Results for films with (110) faces that contain palladium: net spin moment per atom, density of states near the Fermi level and mean nearest-neighbour distance

For 6 films with (110) faces that contain palladium, the net spin moment per atom, density of states near the Fermi level and mean nearest-neighbour distance were calculated with PBEsol in Quantum ESPRESSO 7.5 and are given below.

| crystal | crystal structure | film | net moment per atom (μB) | DOS within 0.2 eV of the Fermi level (states/eV per atom) | mean nearest-neighbour distance (Å) |
|---|---|---|---|---|---|
| CoNi2Pd2(110) | I4mm | 7.4 Å | 0.82 | 1.453 | 2.45 |
| CoNiPd2(110) | Pmmm | 8.5 Å | 0.87 | 1.405 | 2.50 |
| Fe2PdPt(110) | Pmmm | 8.7 Å | 1.69 | 0.905 | 2.60 |
| Fe3Pd(110) | Fm-3m | 8.3 Å | 2.22 | 0.926 | 2.47 |
| Mn2PdPt(110) | Pmmm | 6.6 Å | 2.23 | 0.523 | 2.61 |
| MnPd(110) | CsCl type | 4.3 Å | 2.31 | 0.485 | 2.60 |

CoNi2Pd2(110) marks the upper end of the density of states near the Fermi level range with 1.453 states/eV per atom, and MnPd(110) the lower end with 0.485 states/eV per atom. Where the density of states near the Fermi level is higher, the net spin moment per atom is usually smaller. Fe3Pd(110) and Fe2PdPt(110) do not follow this: Fe3Pd(110) has the higher density of states near the Fermi level (0.926 states/eV per atom against 0.905 states/eV per atom), but its net spin moment per atom is larger (2.22 μB against 1.69 μB).